**Mean nearest-neighbour distance and maximum zone-centre phonon frequency without LO shift of crystals of three elements**

Here we have 8 crystals of three elements. For each one, the mean nearest-neighbour distance and maximum zone-centre phonon frequency without LO shift were calculated with PET-OMAD-S in UPET.

| crystal | structure | mean nearest-neighbour distance (Å) | max. phonon at Γ, no LO shift (cm⁻¹) |
|---|---|---|---|
| Si3Sn2C3 | P3m1 | 2.0333 | 1025.4 |
| ZrTiC2 | R-3m | 2.2216 | 691.5 |
| HfWS4 | Cmmm | 2.4014 | 449.4 |
| Zn5Te3Se2 | Cm | 2.4989 | 213.8 |
| GaCu6Sn | Pmm2 | 2.5644 | 232.0 |
| Au3BrCl2 | I4/mmm | 2.5939 | 177.5 |
| Cu5PdSn6 | P-3m1 | 2.5953 | 231.7 |
| Ba2PCl | R-3m | 3.1958 | 217.7 |

In the table, Ba2PCl has the largest mean nearest-neighbour distance. That value is 3.1958 Å. At the other end sits Si3Sn2C3, with 2.0333 Å. Now compare the maximum zone-centre phonon frequency without LO shift with the mean nearest-neighbour distance. Crystals whose maximum zone-centre phonon frequency without LO shift is higher mostly have a smaller mean nearest-neighbour distance. This is a tendency, not a strict rule. Compare Cu5PdSn6 with Zn5Te3Se2. The maximum zone-centre phonon frequency without LO shift is 231.7 cm⁻¹ for Cu5PdSn6 and 213.8 cm⁻¹ for Zn5Te3Se2. The mean nearest-neighbour distance is 2.5953 Å for Cu5PdSn6 and 2.4989 Å for Zn5Te3Se2. So here the trend breaks, since the mean nearest-neighbour distance of Cu5PdSn6 is larger. Likewise for Ba2PCl compared with Au3BrCl2. The higher maximum zone-centre phonon frequency without LO shift belongs to Ba2PCl, with 217.7 cm⁻¹ against 177.5 cm⁻¹. Its mean nearest-neighbour distance should then follow the tendency. Instead it is larger, with 3.1958 Å against 2.5939 Å for Au3BrCl2.